# Density, lattice parameter a and minimum direct gap of crystals of space group P4/mmm that contain fluorine

The table below lists the density, lattice parameter a and minimum direct gap of 7 crystals of space group P4/mmm that contain fluorine, all calculated with PBEsol in ABINIT.

| crystal | density (g/cm³) | a (Å) | minimum direct gap (eV) |
|---|---|---|---|
| YH2F | 2.36 | 4.239 | 2.36 |
| CsKClF | 2.92 | 4.655 | 4.34 |
| CsRbClF | 3.38 | 4.643 | 4.46 |
| Cs2BrF | 3.89 | 4.792 | 4.32 |
| InHF2 | 3.92 | 4.211 | 2.09 |
| CsAgClF | 4.20 | 4.756 | 0.78 |
| CsPbIF2 | 5.27 | 4.978 | 1.95 |

In most cases, a crystal with a larger minimum direct gap than another has a lower density. Among the departures from this tendency is CsRbClF. Its minimum direct gap of 4.46 eV exceeds the 2.36 eV of YH2F, whereas its density (3.38 g/cm³) is higher than the 2.36 g/cm³ found for YH2F. The density ranges from 2.36 g/cm³ for YH2F to 5.27 g/cm³ for CsPbIF2.